The following table summarises volume per atom and net spin moment per atom for 6 crystals of space group Fdd2. The values were computed in VASP 6.6.1 at the PBE+U level.

```
crystal	volume per atom (Å³)	net moment per atom (μB)
MnTl2Ge2O6	17.95	0.46
CaVOF4	15.37	0.14
BaVOF4	15.10	0.14
Na2ZnCr2O6	14.84	0.36
SrVOF4	13.89	0.14
Cr2Re2O9	12.36	0.00
```

Values of the net spin moment per atom range from 0.00 μB for Cr2Re2O9 to 0.46 μB for MnTl2Ge2O6. A larger volume per atom mostly goes with a larger net spin moment per atom. An exception is seen for CaVOF4 and Na2ZnCr2O6: CaVOF4 has the larger volume per atom of the two (15.37 Å³ against 14.84 Å³), yet its net spin moment per atom is smaller (0.14 μB against 0.36 μB).